Calculations with optB88-vdW in SIESTA 5.4.2 provided the change in volume per atom and distance to the site's neighbours of 6 point defects in crystals that contain magnesium, which are listed in the table below.

```
crystal    crystal structure                                           defect  change in volume (%)  mean distance to neighbours (Å)
Mg7ZnO8                 P2/m                                         14.3% Li                  -0.9                             2.17
MgZnCdS3                P3m1                       Ga-doped, cell of 36 atoms                   0.1                             2.47
MgZn3S4                 P3m1                                         6.25% As                   1.0                             2.45
Mg2ZnHgO4               Pmmm  12.5% Sb, +1% biaxial strain in the (100) plane                   2.8                             2.40
MgZn2CdS4                R3m                       In-doped, cell of 32 atoms                   2.9                             2.66
MgZn2O3                   R3                                         16.7% Cl                  13.7                             2.51
```

Crystals with a larger distance to the site's neighbours tend to have a larger change in volume per atom as well. The trend does not hold for Ga-doped MgZnCdS3 and Mg2ZnHgO4 with 12.5% Sb. Although the distance to the site's neighbours of Ga-doped MgZnCdS3 is larger, at 2.47 Å compared with 2.40 Å, its change in volume per atom is smaller: 0.1 % against 2.8 %.

With 2.66 Å, the distance to the site's neighbours of In-doped MgZn2CdS4 is the largest in the table. That of Mg7ZnO8 with 14.3% Li, 2.17 Å, is the smallest. The mean distance to the site's neighbours is 2.53 Å among the 3 crystals that contain sulfur and 2.36 Å among the others.